Elastic constant C11, shear modulus and elastic constant C44 of crystals of space group P-6

Using SevenNet with SevenNet-l3i5, the elastic constant C11, shear modulus and elastic constant C44 were calculated for 12 crystals of space group P-6, and the results are collected in the table below.

| crystal | C11 (GPa) | shear modulus (GPa) | C44 (GPa) |
|---|---|---|---|
| Mn3Ni3BiP2 | 124.63 | 21 | 32.31 |
| Na3Ga2Tl3N6 | 85.43 | 24 | 22.94 |
| Na3Ga2In3N6 | 100.81 | 31 | 31.74 |
| Ta3Al3N8 | 159.56 | 34 | 36.76 |
| Ge3Sn3N8 | 180.61 | 52 | 43.86 |
| Ta3Co3SiGe2 | 241.73 | 53 | 78.02 |
| Ti3Co3SiGe2 | 211.92 | 57 | 73.82 |
| Zr3Co3Si2Ge | 219.77 | 58 | 80.33 |
| Mn3Ni3GeP2 | 239.26 | 60 | 71.62 |
| NbMoN2 | 399.83 | 68 | 107.29 |
| Nb3Co3Si2Ge | 275.98 | 72 | 105.64 |
| NbAlN2 | 322.85 | 83 | 71.15 |

As a rough trend, the elastic constant C11 is higher for crystals whose shear modulus is higher. Zr3Co3Si2Ge departs from this tendency: its shear modulus is higher than that of Ta3Co3SiGe2 (58 GPa against 53 GPa), yet its elastic constant C11 is lower (219.77 GPa against 241.73 GPa). NbAlN2 has the highest shear modulus in the table (83 GPa), while the lowest shear modulus belongs to Mn3Ni3BiP2 (21 GPa).